Calculated substitution energy and change in volume per atom of indium-doped crystals

Below are calculated substitution energy and change in volume per atom for 9 indium-doped crystals. The values come from PBE calculations run in VASP 6.6.1.

```
crystal,crystal structure,defect,substitution energy (eV),change in volume (%)
SrNb2PbO6,P4/mmm,"In-doped, cell of 40 atoms",-0.87,-0.23
GaPt6Sn,P4/mmm,"In-doped, cell of 32 atoms",0.09,-0.16
SiGe3Sn2,P3m1,"In-doped, cell of 24 atoms",0.26,-0.22
Zn2CdS3,I-4m2,"In-doped, cell of 30 atoms",1.15,1.41
AlGaO3,R3c,"In-doped, cell of 40 atoms",1.26,1.77
Ba2SnO4,Pbam,"In-doped, cell of 28 atoms",1.89,0.75
TaSiC2,P3m1,"In-doped, +1.5% biaxial strain in the (0001) plane, cell of 32 atoms",2.12,0.63
SiC,I-4m2,"In-doped, −1.2% biaxial strain in the (001) plane, cell of 32 atoms",4.56,1.97
ScNbSi2O8,I-4m2,"In-doped, cell of 36 atoms",7.55,5.79
```

The largest change in volume per atom belongs to In-doped ScNbSi2O8 and the smallest change in volume per atom to In-doped SrNb2PbO6. A larger change in volume per atom mostly goes with a higher substitution energy. The trend does not hold for In-doped Zn2CdS3 compared with In-doped TaSiC2. With a change in volume per atom of 1.41 % against 0.63 %, In-doped Zn2CdS3 still has the lower substitution energy, 1.15 eV against 2.12 eV. All defects are neutral. Energies refer to exchange of atoms with the pure elements.